Crystals that contain silicon: calculated density, volume per atom and formation energy

Listed are 9 crystals that contain silicon with their density, volume per atom and formation energy, as calculated by PET-OMat-S in UPET.

| crystal | structure | density (g/cm³) | volume per atom (Å³) | formation energy (eV/atom) |
|---|---|---|---|---|
| Pd3Pt3SiGe2 | Pm | 12.88 | 15.435 | -0.54 |
| MnCoSi | Pnma | 6.58 | 11.938 | -0.47 |
| SiGe4C | Cm | 4.69 | 19.528 | 0.36 |
| Co8Si3Ge | Pm | 7.99 | 10.886 | -0.38 |
| TaSiC | P3_212 | 9.95 | 12.296 | 0.45 |
| Si6Ge5C | P1 | 3.86 | 19.515 | 0.12 |
| SiGe15 | P3m1 | 4.90 | 23.672 | 0.01 |
| Si3As4 | P31c | 3.86 | 23.615 | 0.11 |
| FeRuSi4 | R-3m | 5.28 | 14.118 | -0.28 |

Values of the volume per atom range from 10.886 Å³ for Co8Si3Ge to 23.672 Å³ for SiGe15. Crystals with a larger volume per atom tend to have a lower density, though not without exceptions.

One departure from this is found for Pd3Pt3SiGe2 compared with MnCoSi. The volume per atom is larger for Pd3Pt3SiGe2 (15.435 Å³ against 11.938 Å³), but the density is higher (12.88 g/cm³ against 6.58 g/cm³). Although more volume per atom is taken up in Pd3Pt3SiGe2, its density is higher than that of MnCoSi. The mean atomic mass is larger (120 u against 47 u), and since density is mass over volume per atom, this accounts for the difference. For SiGe15, a larger volume per atom is obtained than for Si6Ge5C (23.672 Å³ against 19.515 Å³). Even so, the density of SiGe15 (4.90 g/cm³) is higher than that of Si6Ge5C (3.86 g/cm³), so this pair runs counter to the tendency as well. The mean atomic mass is 70 u for SiGe15 and 45 u for Si6Ge5C. This difference is why SiGe15 is denser although its volume per atom is larger: density is mean atomic mass divided by volume per atom.